The following table contains 6 crystals that contain caesium. For each, the band gap and density were computed with rVV10 in the unnamed plane-wave code.

```
crystal            band gap (eV)  density (g/cm³)
CsLiCuF4 (P4/mmm)           0.00              4.1
CsLiCoF4 (P4/mmm)           0.00              4.0
CsLiCdF4 (P4/mmm)           2.83              3.9
CsLiZnF4 (P4/mmm)           3.70              4.1
CsCaLiF4 (P4/mmm)           4.08              3.1
CsF (rock salt)             5.12              4.7
```

For the crystals listed, the band gap gives no reliable indication of the density. The highest density in the table belongs to CsF (4.7 g/cm³), the lowest to CsCaLiF4 (3.1 g/cm³).